## Table of basal-plane lattice thermal conductivity at 300 K and volume per atom: crystals of space group P-31m

I computed the basal-plane lattice thermal conductivity at 300 K and volume per atom for 9 crystals of space group P-31m with PET-OMat-S, using UPET 0.3.1, and collect the results in the following table. Unlike the other columns, the mean atomic mass comes from the formula and not from any calculation.

```
crystal	mean atomic mass (u)	basal-plane lattice thermal conductivity at 300 K (W/(m K))	volume per atom (Å³)
SrBi2O6	66.8	5.44	16.78
PbSb2O6	60.7	5.95	15.28
CdSb2O6	50.2	8.45	13.45
HgAs2O6	49.6	8.22	12.08
SrSb2O6	47.5	10.41	15.07
CaSb2O6	42.2	12.96	13.89
CdAs2O6	39.8	11.03	11.64
CaAs2O6	31.8	15.70	11.99
CdP2O6	30.0	18.45	10.10
```

In most cases, the crystal with the larger volume per atom also has the higher mean atomic mass. Not every pair follows this. For SrSb2O6 the volume per atom is 15.07 Å³ and for CdSb2O6 it is 13.45 Å³, so SrSb2O6 has the larger volume per atom, yet the mean atomic mass of SrSb2O6, 47.5 u, is lower than that of CdSb2O6, 50.2 u. Comparing CaSb2O6 with HgAs2O6 gives another exception: although CaSb2O6 has the larger volume per atom, 13.89 Å³ against 12.08 Å³, its mean atomic mass (42.2 u) is lower than that of HgAs2O6 (49.6 u). I find a steady rise in the volume per atom as one element is replaced by the next heavier one in its group: CdP2O6 10.10 Å³, CdAs2O6 11.64 Å³, CdSb2O6 13.45 Å³. Although HgAs2O6 and CaAs2O6 have nearly equal volumes per atom, 12.08 Å³ and 11.99 Å³, their mean atomic masses of 49.6 u and 31.8 u are clearly different. The 3 crystals that contain cadmium have a mean volume per atom of 11.73 Å³. For the others the mean is 14.18 Å³.